Density and volume per atom of crystals of space group Pmmm that contain aluminium

Listed below are the density and volume per atom of 8 crystals of space group Pmmm that contain aluminium, as calculated with MACE-MPA-0 in MACE. No calculation is needed for the mean atomic mass, which follows from the formula alone.

| crystal | mean atomic mass (u) | density (g/cm³) | volume per atom (Å³) |
|---|---|---|---|
| Ta3Al5 | 84.7 | 8.66 | 16.25 |
| Ta2Al12WMo | 60.3 | 6.72 | 14.92 |
| Ti4AlGa3 | 53.5 | 5.62 | 15.78 |
| AlCoCu | 49.8 | 5.60 | 14.77 |
| Mn3Al2Co3N2 | 42.4 | 6.59 | 10.68 |
| TaAlB4 | 41.9 | 7.85 | 8.86 |
| NbAlB4 | 27.2 | 5.07 | 8.91 |
| VAlB4 | 20.2 | 4.14 | 8.09 |

As a tendency, volume per atom and mean atomic mass rise together. Entries with a larger volume per atom generally show a higher mean atomic mass. Against this tendency, Ti4AlGa3 has a larger volume per atom than Ta2Al12WMo (15.78 Å³ against 14.92 Å³) but a lower mean atomic mass (53.5 u against 60.3 u). In the series VAlB4 8.09 Å³, NbAlB4 8.91 Å³, TaAlB4 8.86 Å³, only one element changes, moving down its group, and the volume per atom goes up at some steps and down at others.